Computed maximum gap near the Fermi level, defect formation energy and maximum shift of a host atom in a set of point defects in crystals that contain chlorine

This table holds calculated maximum gap near the Fermi level, defect formation energy and maximum shift of a host atom for 6 point defects in crystals that contain chlorine. The method was LDA, and the program CP2K.

```
crystal    crystal structure                                                                   defect  max. gap near the Fermi level (eV)  defect formation energy (eV)  max. shift of a host atom (Å)
Ti2BrN2Cl                R3m                               Ti vacancy (site 2 of 2), cell of 23 atoms                               0.878                          10.8                           0.18
AgCl               rock salt                                        Ag interstitial, cell of 33 atoms                               0.283                           1.1                           1.10
Cd2I3Cl                 R-3m                                       Cl-on-I antisite, cell of 24 atoms                               1.835                          -0.4                           0.13
K3I2Cl                  C2/m  Cl vacancy, +2.4% biaxial strain in the (11-20) plane, cell of 23 atoms                               2.553                           4.7                           0.20
CuBiSCl2                Cmcm                                         S interstitial, cell of 31 atoms                               0.667                           1.0                           1.10
BiSCl                   Pnma                                              S vacancy, cell of 23 atoms                               1.442                           1.6                           0.49
```

The maximum gap near the Fermi level ranges from 0.283 eV for the Ag interstitial in AgCl to 2.553 eV for the Cl vacancy in K3I2Cl. A larger maximum shift of a host atom mostly goes together with a smaller maximum gap near the Fermi level in this table. An exception is found in the Cl vacancy in K3I2Cl and the Ti vacancy in Ti2BrN2Cl: the maximum shift of a host atom of the Cl vacancy in K3I2Cl is larger (0.20 Å against 0.18 Å), but its maximum gap near the Fermi level of 2.553 eV is larger than the 0.878 eV of the Ti vacancy in Ti2BrN2Cl. The defects are neutral, and their energies refer to atoms exchanged with the pure elements.